Tin-doped crystals, distance to the site's neighbours, substitution energy and change in volume per atom from calculation

Calculations with SevenNet-l3i5 in SevenNet 0.13.0 give the distance to the site's neighbours, substitution energy and change in volume per atom of the 9 tin-doped crystals shown in the table.

| crystal | crystal structure | defect | mean distance to neighbours (Å) | substitution energy (eV) | change in volume (%) |
|---|---|---|---|---|---|
| AlN | wurtzite | Sn-doped, cell of 48 atoms | 2.0928 | 4.2 | 1.9 |
| MgB2 | P6/mmm | Sn-doped, cell of 72 atoms | 2.5245 | 1.5 | 0.7 |
| Al2Ga4As3P3 | Pm | Sn-doped, cell of 24 atoms | 2.6196 | 1.8 | 3.3 |
| AlRu | R-3m | Sn-doped, −1.5% biaxial strain in the (111) plane, cell of 32 atoms | 2.6662 | 1.6 | 1.3 |
| PtGe | Pnma | Sn-doped, cell of 32 atoms | 2.7290 | 0.1 | 1.3 |
| AlInSbAs | P3m1 | Sn-doped, cell of 36 atoms | 2.7634 | 0.5 | 0.3 |
| Ge | Pm-3m | Sn-doped, cell of 32 atoms | 2.8264 | 0.1 | 1.8 |
| Cs3Sb2Br9 | P-3m1 | Sn-doped, cell of 28 atoms | 2.8439 | -0.2 | -0.8 |
| GeSe2 | I-42d | Sn-doped, cell of 48 atoms | 2.9322 | 0.5 | -0.8 |

Crystals with a larger distance to the site's neighbours generally have a smaller change in volume per atom. The tendency does not hold for Sn-doped Ge and Sn-doped MgB2: the distance to the site's neighbours of Sn-doped Ge is larger (2.8264 Å against 2.5245 Å), while its change in volume per atom is larger (1.8 % against 0.7 %). The distance to the site's neighbours of Sn-doped Ge (2.8264 Å) is close to that of Sn-doped Cs3Sb2Br9 (2.8439 Å), while the change in volume per atom is 1.8 % and -0.8 % respectively. Defect energies are for neutral defects, with atoms exchanged with the pure elements.